The table below lists the Poisson's ratio, maximum zone-centre phonon frequency without LO shift and Young's modulus of 8 crystals that contain germanium, as calculated with PET-OMat-S in UPET.

| crystal | structure | Poisson's ratio | max. phonon at Γ, no LO shift (cm⁻¹) | Young's modulus (GPa) |
|---|---|---|---|---|
| GaNi4Ge3 | Im-3m | 0.46 | 209 | 34 |
| GeSn2S3 | P-3m1 | 0.29 | 226 | 72 |
| Ge5Pb3 | Pmm2 | 0.36 | 232 | 31 |
| NiPtGe | I-4m2 | 0.40 | 242 | 92 |
| ZnNiGe2 | P-3m1 | 0.34 | 262 | 84 |
| Ti3CoPd2Ge3 | Amm2 | 0.32 | 277 | 165 |
| AlFe2Co4Ge | P4/nmm | 0.31 | 352 | 215 |
| Mn3Co2NiGe6 | Cmmm | 0.26 | 358 | 207 |

AlFe2Co4Ge stands at the upper end of the range, with a Young's modulus of 215 GPa, and Ge5Pb3 at the lower end, with 31 GPa. As a rule, though with some exceptions, the crystals with a higher Young's modulus are also those with a higher maximum zone-centre phonon frequency without LO shift. GaNi4Ge3 departs from this trend. Its Young's modulus is higher than that of Ge5Pb3 (34 GPa against 31 GPa), yet its maximum zone-centre phonon frequency without LO shift is lower (209 cm⁻¹ against 232 cm⁻¹).